Effective hole mass and band gap of crystals that contain aluminium

This table lists the effective hole mass and band gap of 7 crystals that contain aluminium. The values were calculated with PBEsol in GPAW 26.7.0. Before these calculations, all structures were relaxed with PBE.

| crystal | structure | hole mass (mₑ) | band gap (eV) |
|---|---|---|---|
| AlGaAg2Te4 | I-4 | 0.1 | 0.49 |
| Al2GaInAsP3 | Cm | 0.2 | 1.07 |
| Al2Ga4As3P3 | Cm | 0.2 | 0.95 |
| Al3Ga2InP6 | Cm | 0.3 | 1.44 |
| ScAl2BiO6 | R3 | 1.6 | 2.90 |
| LaLuAl2O6 | P-3m1 | 1.9 | 3.11 |
| NbAlSi2O8 | I-4m2 | 1.9 | 3.03 |

The mean effective hole mass differs between two groups. It is 1.8 mₑ for the 3 crystals that contain oxygen. It is 0.2 mₑ for the others. The columns for band gap and effective hole mass show a trend. The effective hole mass mostly increases as the band gap increases.